The table below lists the densities of states near the Fermi level of 8 crystals of space group P-6m2 that contain sulfur, as calculated with PBEsol in GPAW 26.7.0. Prior to these calculations, all structures were relaxed with rev-vdW-DF2. The mean atomic mass in the table is not a result of the calculations but follows from the formula.

```
crystal,mean atomic mass (u),DOS within 0.2 eV of the Fermi level (states/eV per atom)
NbReS4,67.9,0.730
TaTeS,113.5,1.144
NbWS4,67.5,0.426
ReTeS,115.3,0.849
MnTeS,71.5,0.646
NbTeS,84.2,1.167
TaReS4,82.6,0.700
CdSiS2,51.2,0.211
```

Of the crystals listed, NbTeS has the highest density of states near the Fermi level, at 1.167 states/eV per atom, and CdSiS2 the lowest, at 0.211 states/eV per atom. A higher mean atomic mass tends to go with a higher density of states near the Fermi level in this table.

An exception is found in ReTeS and NbTeS: ReTeS has the higher mean atomic mass of the two (115.3 u against 84.2 u), yet its density of states near the Fermi level is lower than that of NbTeS (0.849 states/eV per atom against 1.167 states/eV per atom). Averaged over the 4 crystals that contain tellurium, the density of states near the Fermi level is 0.952 states/eV per atom, and averaged over the others, 0.517 states/eV per atom. NbTeS (mean atomic mass 84.2 u, density of states near the Fermi level 1.167 states/eV per atom) and TaReS4 (mean atomic mass 82.6 u, density of states near the Fermi level 0.700 states/eV per atom) agree closely in the first property but not in the second.